## Calculated density of states near the Fermi level and work function of films with (101) faces

Here are 13 films with (101) faces with their density of states near the Fermi level and work function. Every value comes from an r2SCAN calculation run in VASP 6.6.1. Before these calculations, the structures had been relaxed with PBEsol.

\begin{tabular}{lrrrr}
\hline
crystal & crystal structure & film & DOS within 0.2 eV of the Fermi level (states/eV per atom) & work function (eV) \\
\hline
CuO(101) & P4\_2/mmc & 5.0 Å & 0.584 & 5.658 \\
NiRuSi4(101) & P4/mmm & 6.4 Å & 0.392 & 5.154 \\
W2SiGe3(101) & – & 12 Å, Si at the surface & 0.400 & 5.106 \\
MnAl(101) & P4/mmm & 6.4 Å & 0.573 & 4.739 \\
TlNi2S2(101) & I4/mmm & 3.6 Å & 0.619 & 4.705 \\
Ta2Nb3Rh5(101) & – & 11 Å, Ta at the surface & 0.605 & 4.494 \\
NbRh(101) & – & 11 Å, Nb at the surface & 0.671 & 4.271 \\
VSb2(101) & I4/mcm & 10.5 Å & 0.671 & 4.232 \\
Zr2Nb3Rh5(101) & – & 11 Å, Zr at the surface & 0.795 & 4.062 \\
PdPb2(101) & I4/mcm & 8.9 Å & 0.518 & 3.994 \\
Zr2Ni(101) & I4/mcm & 6.0 Å & 1.050 & 3.552 \\
YB2C2(101) & P4/mbm & 8.8 Å & 0.187 & 3.425 \\
La2BiO2(101) & I4/mmm & 3.9 Å & 0.401 & 3.131 \\
\hline
\end{tabular}

In this table, work function and density of states near the Fermi level show no clear connection. No crystal in the table exceeds the density of states near the Fermi level of Zr2Ni(101), at 1.050 states/eV per atom, and none falls below that of YB2C2(101), at 0.187 states/eV per atom.